Poisson's ratio, mean nearest-neighbour distance and longitudinal speed of sound across crystals of three elements

Here are 11 crystals of three elements. We calculated their Poisson's ratio, mean nearest-neighbour distance and longitudinal speed of sound with PET-MAD-S 1.6, using UPET.

```
crystal           Poisson's ratio  mean nearest-neighbour distance (Å)  longitudinal speed of sound (km/s)
LuCdGe (P6_3mc)            0.3244                               2.8077                                 3.5
AuSbTe2 (R3m)              0.3141                               2.8885                                 2.9
Ca2AuN (R3m)               0.2810                               2.5965                                 4.2
BaHfZn2 (P4/mmm)           0.3043                               2.9632                                 3.4
Ga3InSb4 (Pm)              0.2515                               2.6751                                 3.9
Sn5PbC6 (P3m1)             0.2265                               2.1928                                 5.6
In2CdO4 (spinel)           0.3635                               2.1873                                 5.4
ZnSiN2 (R-3m)              0.2982                               1.9835                                 8.3
Ga5In3C6 (Pm)              0.2829                               2.0419                                 5.4
Si3Ge5Sn4 (Cm)             0.2698                               2.4793                                 4.5
Cu2AgPt (Pmm2)             0.3563                               2.5878                                 4.0
```

Now compare the mean nearest-neighbour distance with the longitudinal speed of sound. A larger mean nearest-neighbour distance mostly comes with a lower longitudinal speed of sound. Here's an exception. The mean nearest-neighbour distance of Sn5PbC6, 2.1928 Å, is larger than the 2.0419 Å of Ga5In3C6. Even so, the longitudinal speed of sound of Sn5PbC6 is higher: 5.6 km/s, where Ga5In3C6 has 5.4 km/s. The mean nearest-neighbour distance runs from 1.9835 Å for ZnSiN2 up to 2.9632 Å for BaHfZn2.